### Computed mean nearest-neighbour distance and maximum zone-centre phonon frequency without LO shift for crystals of three elements

Calculations with MACE-MPA-0, carried out in MACE, provide the mean nearest-neighbour distance and maximum zone-centre phonon frequency without LO shift of the 17 crystals of three elements listed in the table below.

```
crystal	structure	mean nearest-neighbour distance (Å)	max. phonon at Γ, no LO shift (cm⁻¹)
CuPd2Sn	P4/mmm	2.749	183
CuPtSn2	Pnnm	2.675	210
WMoSi4	I4_1/amd	2.610	403
Mn3Zn4Re	P4/mmm	2.606	246
Ni3Cu3Sn2	Pmm2	2.598	216
Zr3HfS8	I-42m	2.540	335
Co3Ru2Mo	P3m1	2.540	232
CoAgAs4	R-3m	2.530	177
TaPt7Si8	Pm	2.448	376
Be2PbS3	P-3m1	2.431	324
K2ZnO2	Immm	2.281	460
BaHfN2	R3m	2.162	678
ZnSn2O3	Immm	2.143	461
Hf3Cr3C4	P3m1	2.105	556
Sc2CuO4	I4/mmm	2.021	665
ZrV2N3	I4/mmm	2.007	522
MgCoO2	Ama2	1.968	548
```

- The highest maximum zone-centre phonon frequency without LO shift in the table belongs to BaHfN2, at 678 cm⁻¹, while the lowest is that of CoAgAs4, at 177 cm⁻¹.
- The maximum zone-centre phonon frequency without LO shift and the mean nearest-neighbour distance tend to move in opposite directions: crystals with a higher maximum zone-centre phonon frequency without LO shift mostly show a smaller mean nearest-neighbour distance.
- Compared with CoAgAs4, WMoSi4 has the higher maximum zone-centre phonon frequency without LO shift (403 cm⁻¹ against 177 cm⁻¹) and nevertheless the larger mean nearest-neighbour distance (2.610 Å against 2.530 Å), contrary to the tendency.